The minimum direct gap and electron affinity of 16 sheets that contain oxygen were computed in GPAW 26.7.0 at the HSE06@PBE level and are listed here. The geometries used here were relaxed with PBE+D3(BJ) in an earlier step.

| crystal | form | minimum direct gap (eV) | electron affinity (eV) |
|---|---|---|---|
| Ge2CO2 | 2 layers | 2.90 | 5.6 |
| AgNO2 | 3 layers | 2.73 | 5.4 |
| WMoO4 | single layer | 2.51 | 5.0 |
| SI2O6 | single layer | 3.49 | 4.9 |
| HgSO4 | single layer | 4.25 | 4.5 |
| Bi2S2O | 2 layers | 0.91 | 4.3 |
| Hg2GeO4 | 2 layers | 4.14 | 4.3 |
| Si2CO2 | single layer | 4.06 | 4.0 |
| NbI2O | 2 layers | 1.75 | 3.9 |
| ZnWO4 | 2 layers | 5.41 | 3.7 |
| Hg3B2O6 | single layer | 5.17 | 2.7 |
| HfO2 | 2 layers | 6.77 | 2.5 |
| LaYI2O2 | single layer | 4.98 | 2.2 |
| Li4I2O | 3 layers | 5.67 | 1.3 |
| CaH2O2 | single layer | 5.34 | 1.0 |
| MgH2O2 | 5 layers | 5.02 | 0.9 |

HfO2 has the largest minimum direct gap, 6.77 eV, while Bi2S2O has the smallest, 0.91 eV. As the minimum direct gap increases, the electron affinity mostly decreases. The tendency fails for Ge2CO2 and Bi2S2O. Although Ge2CO2 has the larger minimum direct gap, 2.90 eV against 0.91 eV, its electron affinity of 5.6 eV is larger than the 4.3 eV of Bi2S2O. SI2O6 and NbI2O form a further exception. The minimum direct gap of SI2O6, 3.49 eV, is larger than the 1.75 eV of NbI2O, but its electron affinity, 4.9 eV, is larger than the 3.9 eV of NbI2O. Averaged over the 3 crystals that contain sulfur, the minimum direct gap is 2.88 eV, against 4.34 eV for the rest.